Crystals that contain gallium: density, volume per atom and formation energy

Below are PBE results for 8 crystals that contain gallium. The calculations were run in VASP and give the density, volume per atom and formation energy of each crystal.

| crystal | structure | density (g/cm³) | volume per atom (Å³) | formation energy (eV/atom) |
|---|---|---|---|---|
| AlGaBi2 | R3m | 6.4 | 33.434 | 0.037 |
| Ga6InSb7 | R3m | 5.3 | 30.952 | −0.147 |
| Al3GaIn4Sb4As4 | R3m | 4.9 | 29.847 | −0.222 |
| GaIn2Au3Sb2 | Pmm2 | 9.3 | 25.239 | −0.050 |
| AlGaIn2Sn8P4 | P-6m2 | 5.9 | 24.763 | 0.058 |
| ScGaSnO5 | P2/m | 5.0 | 12.951 | −2.309 |
| NaAlGaAgO4 | P3m1 | 5.0 | 12.030 | −1.736 |
| Sc3GaN4 | P4/mmm | 4.8 | 11.183 | −1.395 |

Crystals with a higher formation energy tend to have a higher density. The trend is not strict. The trend does not hold for AlGaIn2Sn8P4 and GaIn2Au3Sb2. AlGaIn2Sn8P4 has a higher formation energy than GaIn2Au3Sb2 (0.058 eV/atom and −0.050 eV/atom). Its density of 5.9 g/cm³ is still lower than the 9.3 g/cm³ of GaIn2Au3Sb2. The mean formation energy is −0.090 eV/atom for the 4 crystals that contain indium. It is −1.351 eV/atom for all other crystals listed. The formation energy of AlGaIn2Sn8P4 is the highest in this set, at 0.058 eV/atom. At the other end, ScGaSnO5 has a formation energy of −2.309 eV/atom.